Data for crystals that contain molybdenum: volume per atom, shear modulus, bulk modulus and Debye temperature

Values of volume per atom, shear modulus, bulk modulus and Debye temperature are given for 12 crystals that contain molybdenum. They were obtained from MACE-MPA-0 calculations run in MACE.

| crystal | structure | volume per atom (Å³) | shear modulus (GPa) | bulk modulus (GPa) | elastic Debye temperature (K) |
|---|---|---|---|---|---|
| VMo2N3 | P-6m2 | 9.6 | 170 | 369.6 | 712.36 |
| CrMoCN | P3m1 | 9.2 | 146 | 347.4 | 686.83 |
| CrWMo2N4 | P3m1 | 9.7 | 186 | 409.1 | 661.13 |
| ReWMoO9 | P3m1 | 14.1 | 78 | 162.2 | 496.05 |
| V2FeMo | Heusler | 13.2 | 89 | 273.3 | 474.58 |
| Cr4MoN5 | R-3m | 9.1 | 51 | 164.1 | 437.47 |
| TaCo4Mo | P-6m2 | 12.5 | 85 | 218.6 | 392.84 |
| IrMoO5 | Amm2 | 13.6 | 49 | 151.2 | 389.07 |
| TaWMo2 | P2/m | 16.4 | 116 | 319.6 | 376.64 |
| TiTa2Co8Mo | P3m1 | 12.5 | 73 | 200.1 | 373.55 |
| NbMo | Cmmm | 16.8 | 76 | 250.4 | 373.28 |
| TaIr2Mo | P4/mmm | 15.5 | 136 | 307.2 | 370.11 |

A higher Debye temperature mostly goes with a smaller volume per atom in these crystals. Counter to this, ReWMoO9 combines a higher Debye temperature than TiTa2Co8Mo (496.05 K against 373.55 K) with a larger volume per atom (14.1 Å³ against 12.5 Å³). CrWMo2N4 and Cr4MoN5 also depart from the tendency. CrWMo2N4 has the higher Debye temperature (661.13 K against 437.47 K), but its volume per atom, 9.7 Å³, is larger than that of Cr4MoN5, 9.1 Å³.